### Elastic constant C11, elastic constant C13 and transverse speed of sound for crystals that contain arsenic

I calculated the elastic constant C11, elastic constant C13 and transverse speed of sound of 13 crystals that contain arsenic with PET-OMat-S, using UPET 0.3.1, and put the results in the table below.

<table>
<tr><th>crystal</th><th>structure</th><th>C11 (GPa)</th><th>C13 (GPa)</th><th>transverse speed of sound (km/s)</th></tr>
<tr><td>ZrMn6Al3As3</td><td>P-6m2</td><td>285</td><td>49</td><td>3.81</td></tr>
<tr><td>Al2BAs2P</td><td>P3m1</td><td>148</td><td>45</td><td>3.81</td></tr>
<tr><td>Nb2AlAsS4</td><td>P-3m1</td><td>146</td><td>39</td><td>2.88</td></tr>
<tr><td>Al3Ga4As7</td><td>R3m</td><td>122</td><td>29</td><td>2.97</td></tr>
<tr><td>AlIn2AsP2</td><td>P3m1</td><td>106</td><td>33</td><td>2.73</td></tr>
<tr><td>Al3GaSb2As2</td><td>P-4m2</td><td>106</td><td>41</td><td>2.78</td></tr>
<tr><td>In6AsP5</td><td>P3m1</td><td>98</td><td>27</td><td>2.52</td></tr>
<tr><td>Al2Ga2Sb3As</td><td>R3m</td><td>96</td><td>24</td><td>2.56</td></tr>
<tr><td>Al3GaSb3As</td><td>R3m</td><td>95</td><td>26</td><td>2.64</td></tr>
<tr><td>ZnSnAs2</td><td>P3m1</td><td>93</td><td>20</td><td>2.20</td></tr>
<tr><td>In7As6P</td><td>R3m</td><td>90</td><td>26</td><td>2.26</td></tr>
<tr><td>Ga4In2Sb3As3</td><td>P3m1</td><td>84</td><td>23</td><td>2.25</td></tr>
<tr><td>CrCuAsI</td><td>R3m</td><td>75</td><td>43</td><td>1.74</td></tr>
</table>

Crystals with a higher transverse speed of sound mostly have a higher elastic constant C11 as well, though not in every case. It doesn't hold for every pair. For Al3GaSb3As I get a transverse speed of sound of 2.64 km/s and an elastic constant C11 of 95 GPa, for In6AsP5 a transverse speed of sound of 2.52 km/s and an elastic constant C11 of 98 GPa, so Al3GaSb3As has the higher transverse speed of sound but its elastic constant C11 is lower.